We calculated the density of states near the Fermi level and substitution energy of 7 silicon-doped crystals using r2SCAN as implemented in GPAW 26.7.0. The table below collects the values.

| crystal | crystal structure | defect | DOS within 0.4 eV of the Fermi level (states/eV per atom) | substitution energy (eV) |
|---|---|---|---|---|
| Ti4Co7Ge6 | Im-3m | Si-doped, cell of 34 atoms | 0.73 | -0.6 |
| TiMoCN | P3m1 | Si-doped, cell of 32 atoms | 0.47 | 2.3 |
| In3AsP2 | P-3m1 | Si-doped, cell of 24 atoms | 0.44 | 1.3 |
| Ge | Pm-3m | Si-doped, cell of 32 atoms | 0.44 | 0.5 |
| BaAl4 | I4/mmm | Si-doped, cell of 25 atoms | 0.28 | 0.0 |
| Al5Mo | P6_322 | Si-doped, cell of 36 atoms | 0.20 | 0.7 |
| Ge2Sn | P3m1 | Si-doped, cell of 24 atoms | 0.05 | 0.2 |

No clear link between the density of states near the Fermi level and the substitution energy emerged from these values. The highest density of states near the Fermi level belonged to Si-doped Ti4Co7Ge6 (0.73 states/eV per atom), the lowest to Si-doped Ge2Sn (0.05 states/eV per atom). The energies given were for neutral defects, measured against the pure elements as the source and sink of atoms.